### Films with (001) faces that contain silicon: minimum direct gap and ionisation energy

The table lists the minimum direct gap and ionisation energy of 17 films with (001) faces that contain silicon. All values were calculated with HSE06 in VASP. The relaxation of the structures was done beforehand, with PBEsol.

```
crystal,crystal structure,film,minimum direct gap (eV),ionisation energy (eV)
Al2Si2O7(001),–,"9 Å, Al at the surface",6.593,8.24
AlGaSi2O7(001),–,"9 Å, Ga at the surface",5.768,7.94
SiO2(001),P4_12_12,7.0 Å,5.347,9.29
SiGeO4(001),P-42_1m,5.6 Å,5.045,9.39
SiGeN2O(001),P2_1,4.8 Å,4.211,7.39
ScAlSi2O7(001),–,"9 Å, Sc at the surface",3.198,4.36
Si(001),diamond,"5.4 Å, H-capped",2.781,5.87
TiSiO4(001),P2_1,4.8 Å,2.239,7.17
Si3Ge2(001),C2/m,"10.6 Å, H-capped",1.974,5.29
SiGe2H(001),–,"10 Å, H-capped, H at the surface",1.651,4.96
SiGe2Cl(001),–,"10 Å, H-capped, Cl at the surface",1.472,6.27
SiGe2Br(001),–,"10 Å, H-capped, Br at the surface",1.442,5.84
SiGeSn(001),C2/m,"16.0 Å, H-capped",1.399,4.92
SiGe2F(001),–,"10 Å, H-capped, F at the surface",1.399,7.45
PdRuSi2(001),P2_1,4.7 Å,0.805,5.10
SiSn(001),Pmma,"18.1 Å, H-capped",0.616,4.46
Mg6SiSn2(001),Immm,21.0 Å,0.472,4.16
```

Crystals with a higher ionisation energy mostly have a larger minimum direct gap as well. This is a trend, not a strict rule. The trend does not hold for SiGe2F(001) and ScAlSi2O7(001). SiGe2F(001) has an ionisation energy of 7.45 eV and ScAlSi2O7(001) one of 4.36 eV. Still, the minimum direct gap of SiGe2F(001) is smaller: 1.399 eV against 3.198 eV. Of the crystals in the table, 7 contain oxygen. On average, their ionisation energy is 7.68 eV. For the remaining ones it is 5.43 eV. Compare SiGeN2O(001) and SiGe2F(001). Their ionisation energy is nearly equal, at 7.39 eV and 7.45 eV. Their minimum direct gap differs clearly, at 4.211 eV and 1.399 eV. The ionisation energy is highest for SiGeO4(001), at 9.39 eV. It is lowest for Mg6SiSn2(001), at 4.16 eV.